**Table of minimum direct gap, volume per atom and maximum zone-centre phonon frequency without LO shift for crystals that contain oxygen**

This table holds calculated values, not measured ones: the minimum direct gap, volume per atom and maximum zone-centre phonon frequency without LO shift of 11 crystals that contain oxygen, obtained with HISS in the unnamed plane-wave code.

```
crystal           minimum direct gap (eV)  volume per atom (Å³)  max. phonon at Γ, no LO shift (cm⁻¹)
MgO2 (Pa-3)                           8.1                 9.281                                1050.0
TiO2 (P4_2/mnm)                       4.2                10.166                                 858.5
BaSrHf2O6 (Imm2)                      6.4                14.020                                 844.9
Lu2TaN3O (Immm)                       1.8                13.040                                 828.5
SnO2 (rutile)                         4.4                11.763                                 814.9
BaSrPb2O6 (Imm2)                      1.3                14.741                                 705.5
La2TaN3O (Immm)                       1.8                14.632                                 677.4
LaAgO2 (R-3m)                         4.7                19.355                                 589.8
BaSr3O4 (Pm-3m)                       4.6                18.058                                 318.4
BaO (P6_3/mmc)                        4.1                24.525                                 261.0
CdO (rock salt)                       3.4                12.807                                 258.5
```

Of all the crystals here, BaO has the largest volume per atom (24.525 Å³), while MgO2 has the smallest (9.281 Å³). On the whole, the volume per atom is smaller where the maximum zone-centre phonon frequency without LO shift is higher, though not in every case. BaSrPb2O6 and CdO go against this: with 705.5 cm⁻¹ against 258.5 cm⁻¹, BaSrPb2O6 has the higher maximum zone-centre phonon frequency without LO shift, while its volume per atom (14.741 Å³) is larger than that of CdO (12.807 Å³). Of the crystals in the table, 4 contain barium. Their mean volume per atom is 17.836 Å³, while the others average 13.006 Å³.